We calculate the net spin moments per atom of 9 crystals that contain oxygen with rSCAN, using GPAW 26.7.0, and collect the values in the table below. We take the mean atomic mass directly from the formula rather than from the calculations.

```
crystal      structure  net moment per atom (μB)  mean atomic mass (u)
ScFe2RuO6           R3                     0.102                  35.4
CuH4Cl2O2         C2/m                     0.111                  18.9
Ba2TaRuO6       P4/mmm                     0.112                  65.3
TiNbVWO8          Pmmm                     0.253                  42.0
ScNi2RuO6           R3                     0.298                  35.9
CoH4Cl2O2         C2/m                     0.333                  18.4
NiO        zinc blende                     1.000                  37.3
NiO          CsCl type                     1.000                  37.3
FeO          rock salt                     2.000                  35.9
```

The net spin moment per atom ranges from 0.102 μB for ScFe2RuO6 to 2.000 μB for FeO. Across the table, the net spin moment per atom gives no clear indication of the mean atomic mass. Of the crystals in the table, 3 contain ruthenium. Their mean net spin moment per atom is 0.171 μB, that of the others 0.783 μB.